Mean nearest-neighbour distance and surface energy of films with (11-20) faces

Below are 9 films with (11-20) faces. For each, mean nearest-neighbour distance and surface energy were calculated with MACE-MPA-0+D3(BJ), using MACE.

\begin{tabular}{lrrrr}
\hline
crystal & crystal structure & film & mean nearest-neighbour distance (Å) & surface energy (J/m²) \\
\hline
K2BrCl(11-20) & R-3m & 6.8 Å & 3.15 & 0.41 \\
InSb(11-20) & wurtzite & 7.0 Å & 2.81 & 0.53 \\
Cd2PCl(11-20) & P3m1 & 4.3 Å & 2.51 & 0.29 \\
AlGaInAs3(11-20) & P3m1 & 8.3 Å & 2.48 & 0.73 \\
AsP(11-20) & R3m & 16.3 Å & 2.35 & 0.77 \\
Rb2LiFeF6(11-20) & P-3m1 & 6.1 Å & 2.09 & 0.40 \\
CdSnO3(11-20) & R-3 & 8.2 Å & 2.08 & 1.36 \\
LiTaO3(11-20) & R3c & 5.2 Å & 1.88 & 1.32 \\
ZnGeN2(11-20) & R3m & 4.8 Å & 1.84 & 1.57 \\
\hline
\end{tabular}

Where the mean nearest-neighbour distance is larger, the surface energy is mostly lower. Compare K2BrCl(11-20) and Cd2PCl(11-20). For K2BrCl(11-20), the mean nearest-neighbour distance is 3.15 Å, for Cd2PCl(11-20) it is 2.51 Å. So the mean nearest-neighbour distance of K2BrCl(11-20) is larger. But the surface energy of K2BrCl(11-20), 0.41 J/m², is higher than that of Cd2PCl(11-20), 0.29 J/m². ZnGeN2(11-20) has the highest surface energy in the table, 1.57 J/m². The lowest surface energy belongs to Cd2PCl(11-20), with 0.29 J/m².